### Data for crystals that contain lutetium: calculated effective hole mass, volume per atom and band gap

Listed here are 14 crystals that contain lutetium with their effective hole mass, volume per atom and band gap. These are calculated values, obtained with r2SCAN in the unnamed code, not measurements. Unlike the other columns, the mean atomic mass was not calculated but simply taken from the formula.

| crystal | hole mass (mₑ) | mean atomic mass (u) | volume per atom (Å³) | band gap (eV) |
|---|---|---|---|---|
| KLuCdH6 (P3m1) | 0.4 | 36.9 | 11.10 | 1.4 |
| NaLuTi2O6 (Amm2) | 1.5 | 39.0 | 11.47 | 2.8 |
| NaLuSeS (I4_1md) | 0.5 | 77.2 | 22.54 | 2.3 |
| Lu3Si5N9O (Pbcm) | 1.0 | 44.9 | 11.56 | 3.2 |
| LuScAl2O6 (I-42m) | 1.2 | 37.0 | 9.56 | 3.5 |
| LuYNi2Sb2 (P-4m2) | 0.2 | 104.1 | 20.63 | 0.3 |
| Lu2YN3 (Immm) | 0.4 | 80.1 | 13.75 | 0.3 |
| LuYSi2O7 (C2) | 2.6 | 39.3 | 12.77 | 5.4 |
| Lu3YO6 (Cm) | 1.0 | 71.0 | 12.89 | 4.7 |
| LuY3Ni4Sb4 (P-43m) | 0.2 | 97.0 | 20.89 | 0.4 |
| LuNbO4 (P-4m2) | 1.5 | 55.3 | 11.18 | 1.8 |
| LuNiSb (half-Heusler) | 0.2 | 118.5 | 20.10 | 0.3 |
| Lu2GeTe (I-42d) | 0.6 | 137.5 | 35.45 | 0.7 |
| LuYAl2O6 (Pmma) | 1.1 | 41.4 | 10.02 | 5.1 |

As a rule, crystals with a larger band gap also have a larger effective hole mass, though the tendency is not strict. Lu3YO6 and LuNbO4 show an exception. The band gap is larger for Lu3YO6 (4.7 eV, against 1.8 eV for LuNbO4), yet the effective hole mass of Lu3YO6 is smaller: 1.0 mₑ against 1.5 mₑ. LuYAl2O6 and NaLuTi2O6 likewise go against the tendency. Of the two, LuYAl2O6 has the larger band gap (5.1 eV, compared with 2.8 eV for NaLuTi2O6), and still its effective hole mass of 1.1 mₑ is smaller than the 1.5 mₑ of NaLuTi2O6. Averaged over the 7 crystals that contain oxygen, the effective hole mass is 1.4 mₑ, compared with 0.4 mₑ for the rest. Not all crystals in this list are known to be makeable, and calculations like these cannot settle that. Some exist only on paper.